## Formation energy and band gap across crystals of four elements

Below are 10 crystals of four elements. For each, formation energy and band gap were computed with PBEsol in VASP.

```
crystal     structure  formation energy (eV/atom)  band gap (eV)
CeYCo6B4       P6/mmm                     -0.5488            0.0
EuCdCuPd        F-43m                     -0.2820            0.0
Ga2In3BN6        Amm2                      0.2870            0.0
ScCoBC           P4mm                     -0.3129            0.0
GePbSeS           R3m                     -0.3746            0.2
Sr3FeIrO6        R-3c                     -2.1047            0.2
Zn5CdTe2S4         Cm                     -0.6046            0.7
Zn6Te3Se2S         Pm                     -0.5267            0.9
SiGeSn2O8          Pm                     -1.9445            1.5
KScZr2O6        I-42m                     -3.1453            3.1
```

Formation energy and band gap run in opposite directions, as a rule. A higher formation energy mostly comes with a smaller band gap. Zn6Te3Se2S breaks the tendency. With -0.5267 eV/atom, its formation energy is higher than the -2.1047 eV/atom of Sr3FeIrO6. Its band gap of 0.9 eV is larger than the 0.2 eV of Sr3FeIrO6. PBEsol band gaps usually fall short of measured ones.